The maximum atomic spin moments of crystals of space group P6/mmm as calculated

For 6 crystals of space group P6/mmm, the following table gives the maximum atomic spin moments. These values come from calculations with RPBE, carried out in SIESTA 5.4.2. Before these calculations, the crystal structures had been relaxed with a different method, namely PBE. The mean atomic mass given in the table is not a result of the calculations but follows directly from the chemical formula.

| crystal | mean atomic mass (u) | max. spin moment of an atom (μB) |
|---|---|---|
| YNi5 | 63.73 | 0.4 |
| LuNi5 | 78.07 | 0.4 |
| FeGe | 64.24 | 1.5 |
| ScMn6Sn6 | 83.60 | 2.4 |
| LuMn6Sn6 | 93.60 | 2.4 |
| MgMn6Sn6 | 82.01 | 2.5 |

If we separate out the 3 crystals that contain tin, their mean maximum atomic spin moment is 2.4 μB, while the others average 0.8 μB. The table suggests that the mean atomic mass follows the maximum atomic spin moment in the same direction, so that a larger maximum atomic spin moment generally goes along with a higher mean atomic mass. A counterexample is provided by MgMn6Sn6, whose maximum atomic spin moment of 2.5 μB is larger than the 2.4 μB of LuMn6Sn6, while its mean atomic mass (82.01 u) is nevertheless lower than the 93.60 u of LuMn6Sn6.